# Computed defect formation energy, outward shift of the neighbours, gap between filled and empty levels and maximum shift of a host atom of point defects in crystals that contain phosphorus

This table lists defect formation energy, outward shift of the neighbours, gap between filled and empty levels and maximum shift of a host atom for 8 point defects in crystals that contain phosphorus. All values were calculated with PBE in VASP 6.6.1.

| crystal | crystal structure | defect | defect formation energy (eV) | mean outward shift of neighbours (Å) | gap between filled and empty levels (eV) | max. shift of a host atom (Å) |
|---|---|---|---|---|---|---|
| Ca3PCl3 | Pm-3m | P vacancy, cell of 27 atoms | 4.3 | 0.055 | 0.000 | 0.05 |
| AlP | Imm2 | P-on-Al antisite, +0.8% biaxial strain in the (110) plane, cell of 32 atoms | 4.3 | 0.045 | 0.203 | 0.08 |
| Al7As3P4 | R3m | P vacancy (site 2 of 4), cell of 41 atoms | 4.1 | -0.210 | 0.000 | 0.49 |
| AlIn3P4 | P-43m | P-on-In antisite, cell of 32 atoms | 2.3 | -0.106 | 0.506 | 0.11 |
| Mg2ZnAsP | P3m1 | As-on-Zn antisite, cell of 30 atoms | 2.1 | 0.141 | 0.000 | 0.17 |
| InBSbP | R3m | B vacancy, cell of 27 atoms | 0.5 | -0.738 | 0.000 | 0.74 |
| AlGaInP3 | P3m1 | Ga-on-Al antisite, cell of 24 atoms | 0.4 | 0.009 | 0.965 | 0.01 |
| Al5GaAs5P | Pm | Ga-on-Al antisite (site 1 of 5), cell of 24 atoms | 0.3 | 0.009 | 1.370 | 0.01 |

A larger gap between filled and empty levels tends to go with a smaller maximum shift of a host atom. Compare the P-on-In antisite in AlIn3P4 with the P vacancy in Ca3PCl3. The gap between filled and empty levels of the P-on-In antisite in AlIn3P4, 0.506 eV, is larger than the 0.000 eV of the P vacancy in Ca3PCl3. The maximum shift of a host atom of the P-on-In antisite in AlIn3P4, 0.11 Å, is larger than the 0.05 Å of the P vacancy in Ca3PCl3. This goes against the tendency.